Density and mean nearest-neighbour distance of crystals of space group P-4m2 that contain nitrogen

Using SevenNet 0.13.0 with SevenNet-l3i5, we computed the density and mean nearest-neighbour distance of 11 crystals of space group P-4m2 that contain nitrogen. The table summarizes the results. The mean atomic mass is not a calculated result but follows from the formula.

```
crystal    density (g/cm³)  mean nearest-neighbour distance (Å)  mean atomic mass (u)
HfSnN2F2             8.374                                2.103                  60.5
ZrHfN2F2             8.108                                2.214                  56.0
Ga4BiN3              6.968                                2.107                  66.2
RbTaCuN2             6.483                                2.271                  71.6
Ga3InN4              6.175                                2.005                  47.5
AlGaIn2N4            5.897                                2.015                  47.8
In2PN                5.598                                2.306                  68.7
InAlN2               5.383                                1.991                  42.5
RbScCuN2             3.850                                2.295                  44.4
AlBN2                3.334                                1.703                  16.5
ScAlN2               3.318                                1.975                  25.0
```

The largest mean nearest-neighbour distance in the table belongs to In2PN (2.306 Å), the smallest to AlBN2 (1.703 Å). Looking across the table, mean atomic mass and mean nearest-neighbour distance mostly move together, a higher mean atomic mass usually meaning a larger mean nearest-neighbour distance. Compare HfSnN2F2 and RbScCuN2: HfSnN2F2 has the higher mean atomic mass, 60.5 u against 44.4 u, yet its mean nearest-neighbour distance of 2.103 Å is smaller than the 2.295 Å found for RbScCuN2. Calculations of this kind do not show whether all of these crystals can be made, and some exist only on paper.